Computed mean nearest-neighbour distance and minimum optical phonon frequency of selected crystals of the Cu3Au type that contain indium

Listed are 9 crystals of the Cu3Au type that contain indium with their mean nearest-neighbour distance and minimum optical phonon frequency, as calculated by r2SCAN in VASP.

| crystal | mean nearest-neighbour distance (Å) | min. optical phonon at Γ (cm⁻¹) |
|---|---|---|
| BaIn3 | 3.532 | 25 |
| InAu3 | 2.965 | 45 |
| SrIn3 | 3.416 | 52 |
| InCd3 | 3.177 | 56 |
| MgIn3 | 3.246 | 61 |
| CaIn3 | 3.316 | 75 |
| InAg3 | 2.963 | 90 |
| InIr3 | 2.801 | 93 |
| InCu3 | 2.696 | 111 |

The minimum optical phonon frequency and the mean nearest-neighbour distance tend to move in opposite directions, a higher minimum optical phonon frequency usually being accompanied by a smaller mean nearest-neighbour distance. An exception is seen for CaIn3 and InAu3: CaIn3 has the higher minimum optical phonon frequency of the two (75 cm⁻¹ against 45 cm⁻¹), yet its mean nearest-neighbour distance is larger (3.316 Å against 2.965 Å). Of the crystals listed, BaIn3 has the largest mean nearest-neighbour distance, at 3.532 Å, and InCu3 the smallest, at 2.696 Å.